The table covers 10 crystals of three elements. For each one it lists the Debye temperature, volume per atom and elastic constant C44, as calculated in UPET 0.3.1 with PET-OMat-S.

| crystal | elastic Debye temperature (K) | volume per atom (Å³) | C44 (GPa) |
|---|---|---|---|
| FeSbO3 (R3m) | 282.79 | 13.785 | 12 |
| NaRhGe3 (I4mm) | 194.50 | 19.860 | 15 |
| NiAuS2 (R-3m) | 243.36 | 17.746 | 15 |
| Ge4SnPb (P3m1) | 221.00 | 29.177 | 23 |
| PtIrSi (half-Heusler) | 319.16 | 15.279 | 50 |
| MgCdO2 (P4/mmm) | 478.18 | 12.039 | 71 |
| HfTaC2 (P-4m2) | 324.13 | 14.963 | 74 |
| NbAl10Mo (R-3) | 587.39 | 15.842 | 98 |
| FeCoNi2 (I-4m2) | 467.22 | 11.016 | 135 |
| Ta5Al2C3 (R-3m) | 444.80 | 13.883 | 150 |

- A higher Debye temperature usually goes with a higher elastic constant C44 in this table. This is a tendency, and it has exceptions.
- The tendency does not hold everywhere. Take FeSbO3 and Ge4SnPb: FeSbO3 has the higher Debye temperature, 282.79 K against 221.00 K, but its elastic constant C44 of 12 GPa is lower than the 23 GPa of Ge4SnPb.
- MgCdO2 and Ta5Al2C3 likewise do not follow the tendency. With 478.18 K, MgCdO2 has the higher Debye temperature (compared with 444.80 K for Ta5Al2C3), but the elastic constant C44 of MgCdO2 is lower, 71 GPa as opposed to 150 GPa.
- The elastic constant C44 runs from 12 GPa for FeSbO3 up to 150 GPa for Ta5Al2C3.